### On the minimum optical phonon frequency, density and bulk modulus of crystals of space group R3m that contain arsenic

For 18 crystals of space group R3m that contain arsenic, the minimum optical phonon frequency, density and bulk modulus were calculated in VASP with PBE, and the table collects the results.

| crystal | min. optical phonon at Γ (cm⁻¹) | density (g/cm³) | bulk modulus (GPa) |
|---|---|---|---|
| AlIn4As4P | 32.9 | 4.898 | 53.4 |
| Al4GaAs5 | 47.0 | 3.888 | 66.1 |
| Al7As5P2 | 42.2 | 3.261 | 71.4 |
| Sb7As | 44.3 | 6.216 | 34.4 |
| In4SbAsP2 | 30.1 | 5.028 | 48.6 |
| Al4GaAs4P | 48.3 | 3.667 | 68.9 |
| Al5As3P2 | 55.0 | 3.121 | 73.1 |
| Ga2In3As3P2 | 34.6 | 4.918 | 55.8 |
| Al2In3As4P | 33.5 | 4.580 | 57.1 |
| AlGa2In2As5 | 34.9 | 4.915 | 55.6 |
| Al4InAs2P3 | 48.1 | 3.366 | 71.2 |
| Al3In2As3P2 | 37.9 | 4.025 | 63.8 |
| AlIn3Sb3As | 39.9 | 5.101 | 41.9 |
| Ga7As2P5 | 39.8 | 4.347 | 71.9 |
| GaIn4Sb3As2 | 26.2 | 5.319 | 41.0 |
| B4SbAsP2 | 94.0 | 4.507 | 132.6 |
| Al2Ga2SbAs3 | 44.7 | 4.436 | 57.5 |
| Ga5As4P | 43.5 | 4.876 | 63.6 |

At the top of the range in density stood Sb7As with 6.216 g/cm³, and at the bottom Al5As3P2 with 3.121 g/cm³. Where the density was higher, the bulk modulus was usually lower.

A counterexample was B4SbAsP2 compared with Al4GaAs4P. Its density of 4.507 g/cm³ exceeded the 3.667 g/cm³ of Al4GaAs4P, but its bulk modulus of 132.6 GPa was higher than the 68.9 GPa of Al4GaAs4P. Al2In3As4P (4.580 g/cm³) and B4SbAsP2 (4.507 g/cm³) were close in density but far apart in bulk modulus, at 57.1 GPa and 132.6 GPa.